Calculations with PBE in VASP 6.6.1 were carried out for 16 films with (010) faces, and the resulting mean nearest-neighbour distance and electron affinity are collected in the table.

| crystal | crystal structure | film | mean nearest-neighbour distance (Å) | electron affinity (eV) |
|---|---|---|---|---|
| Zn3CdHg2Se6(010) | Cm | 6.3 Å | 2.4868 | 4.399 |
| GeSnO4(010) | P2_12_12 | 10.2 Å | 1.8831 | 6.113 |
| Ga2InSb3(010) | Imm2 | 6.7 Å | 2.7206 | 4.491 |
| Sb2Te2Se(010) | Pm | 14.7 Å | 2.8327 | 4.519 |
| Li2AlGaO4(010) | C2/m | 7.2 Å | 1.9066 | 3.271 |
| Zn2SnO4(010) | Pbam | 9.7 Å | 1.9602 | 4.853 |
| GaInN2(010) | Pmc2_1 | 5.9 Å | 1.9762 | 4.285 |
| Al3Ga2Sb2As3(010) | Cm | 8.4 Å | 2.5130 | 4.017 |
| MgZn2CdO4(010) | Cm | 5.1 Å | 1.9537 | 4.288 |
| ScAlGaN3(010) | Imm2 | 8.8 Å | 2.0869 | 2.578 |
| LuTaO4(010) | C2/c | 16.3 Å | 1.9496 | 3.660 |
| Nb2AsP(010) | Imm2 | 3.4 Å | 2.4499 | 4.782 |
| Cs3ClO(010) | Pnma | 4.5 Å | 2.8007 | 1.067 |
| MgZnO2(010) | Cm | 6.6 Å | 1.9249 | 3.630 |
| Al2GaSbAs2(010) | – | 12 Å, Sb at the surface | 2.4919 | 3.990 |
| YSc2Al2InN6(010) | – | 7 Å, Al at the surface | 2.1839 | 4.550 |

Within this table, mean nearest-neighbour distance cannot be predicted from electron affinity in any evident way. Although the electron affinity is nearly equal for Sb2Te2Se(010) (4.519 eV) and YSc2Al2InN6(010) (4.550 eV), their mean nearest-neighbour distance differs clearly: 2.8327 Å against 2.1839 Å.